I calculated the Fermi velocity and minimum optical phonon frequency of 8 crystals of space group R3m with PBEsol in VASP 6.6.1, and the results are in the table below.

| crystal | mean Fermi velocity (×10⁵ m/s) | min. optical phonon at Γ (cm⁻¹) |
|---|---|---|
| VMoC | 3.58 | 209.88 |
| TiCrCN | 2.32 | 187.80 |
| ZrVCN | 4.08 | 168.04 |
| WSiC2 | 3.43 | 132.74 |
| Al2CuAg | 9.06 | 81.99 |
| AuSbTe2 | 8.72 | 76.44 |
| AlInBiP | 4.21 | 41.46 |
| GaSbAs2 | 7.02 | 21.44 |

Looking down the columns, the crystals with the higher minimum optical phonon frequency usually have the lower Fermi velocity. Compare Al2CuAg and AlInBiP: the minimum optical phonon frequency is higher for Al2CuAg (81.99 cm⁻¹, against 41.46 cm⁻¹), but the Fermi velocity is higher (9.06 ×10⁵ m/s, against 4.21 ×10⁵ m/s). Taking the 4 crystals that contain carbon on their own, their Fermi velocity averages 3.35 ×10⁵ m/s, against 7.25 ×10⁵ m/s for the rest.